## Comparing density and volume per atom among crystals of two elements

For 16 crystals of two elements, the density and volume per atom were computed with PBE. The program used was the unnamed code. The table summarises the results. The mean atomic mass given in the table is not a result of the calculations. It follows directly from the chemical formula.

```
crystal     structure  mean atomic mass (u)  density (g/cm³)  volume per atom (Å³)
CoRe2            R-3m                   144             17.5                  13.6
AlRu5           P-6m2                    89             10.6                  13.8
AlRu          WC type                    64              7.5                  14.1
Sc3W            Pm-3n                    80              6.3                  21.1
Cd2S             Cmcm                    86              6.3                  22.6
CdBr3      Cu3Au type                    88              5.4                  27.0
RuSi4            R-3m                    43              5.0                  14.2
SbO5           P6/mmm                    34              4.5                  12.5
GaB2           I4/mmm                    30              4.4                  11.4
Sr2C     antifluorite                    62              4.1                  25.5
Ti4B           I4/mmm                    40              3.9                  17.1
ZrSi6          P6/mmm                    37              3.6                  17.2
Sr3Br          P4/mmm                    86              2.9                  48.3
Sr2Be          I4/mcm                    61              2.8                  35.9
Mg5As              Cm                    33              2.5                  21.8
Be3C2            R-3c                    10              2.4                   7.1
```

The density ranges from 2.4 g/cm³ for Be3C2 to 17.5 g/cm³ for CoRe2. In most cases, a crystal whose density is higher also has a mean atomic mass that is higher.

The tendency does not hold for every pair. Compare RuSi4 and Sr3Br: RuSi4 has the higher density (5.0 g/cm³ against 2.9 g/cm³), while its mean atomic mass is lower (43 u against 86 u). Sr3Br is less dense than RuSi4 even though its atoms are heavier. The reason is that they take up more room, with a volume per atom of 48.3 Å³ against 14.2 Å³. Density is the mean atomic mass divided by the volume per atom, so the larger volume more than offsets the heavier atoms.